### Computed elastic constant C12 and mean nearest-neighbour distance for a set of crystals that contain tellurium

The table below lists the elastic constant C12 and mean nearest-neighbour distance of 11 crystals that contain tellurium, as calculated with PBEsol in VASP.

```
crystal      structure  C12 (GPa)  mean nearest-neighbour distance (Å)
NaGaTe2         I4/mcm       27.4                                 2.83
Cd3Te2Se         I-4m2       27.8                                 2.73
Cu2Ag2TeSe        P4mm       60.6                                 2.66
GaCuTe2          I-42d       44.8                                 2.57
Mg2Cd2TeSe3       P3m1       39.1                                 2.62
CdTe               R3m       34.0                                 2.81
Na3SbTe4         Pm-3m        5.3                                 3.09
Sn2TeS            R-3m       28.6                                 2.95
Na3SbTe4         I-43m       16.1                                 2.94
MgBe3Te4         P-43m       39.6                                 2.50
PtTe2             Pa-3       87.7                                 2.71
```

Across the table, crystals with a higher elastic constant C12 mostly have a smaller mean nearest-neighbour distance, although the link is not strict. The comparison between PtTe2 and MgBe3Te4 departs from this pattern, since PtTe2 has the higher elastic constant C12, 87.7 GPa against 39.6 GPa, while its mean nearest-neighbour distance is larger, 2.71 Å against 2.50 Å. If the crystals that contain sodium are taken separately, their 3 values of elastic constant C12 average 16.3 GPa, whereas the others average 45.3 GPa. Of the crystals in the table, PtTe2 has the highest elastic constant C12, at 87.7 GPa, and Na3SbTe4 (Pm-3m) the lowest elastic constant C12, at 5.3 GPa.